Poisson's ratio, Debye temperature and estimated Vickers hardness across crystals of space group Cm

Each row is one of 9 crystals of space group Cm, with its Poisson's ratio, Debye temperature and estimated Vickers hardness as calculated with PET-OMAD-S in UPET 0.3.1.

```
crystal         Poisson's ratio  elastic Debye temperature (K)  estimated Vickers hardness (GPa)
B4PN3                     0.172                        1414.87                             35.06
Al2InSbP2                 0.288                         323.97                              4.83
AlGaIn2AsP3               0.291                         320.01                              5.03
Al5In3Sb2As2P4            0.292                         307.43                              4.58
Si4Ge3SnC2                0.249                         468.62                              9.21
Ga4B3P7                   0.224                         558.49                             10.80
Al7InSb7As                0.269                         270.63                              4.20
Si4Ge5Sn                  0.269                         346.56                              5.78
AlGaIn2As3P               0.289                         283.96                              4.58
```

Of all the crystals here, Al5In3Sb2As2P4 gives the highest Poisson's ratio, 0.292, and B4PN3 the lowest Poisson's ratio, 0.172. On the whole, Debye temperature and Poisson's ratio pull in opposite directions, in the sense that crystals whose Debye temperature is higher mostly have a lower Poisson's ratio. One exception is AlGaIn2AsP3 against Al7InSb7As: AlGaIn2AsP3 has the higher Debye temperature (320.01 K against 270.63 K), yet its Poisson's ratio is higher, 0.291 against 0.269. Averaging the Poisson's ratio over the 5 crystals that contain indium gives 0.286. Over the others it gives 0.229.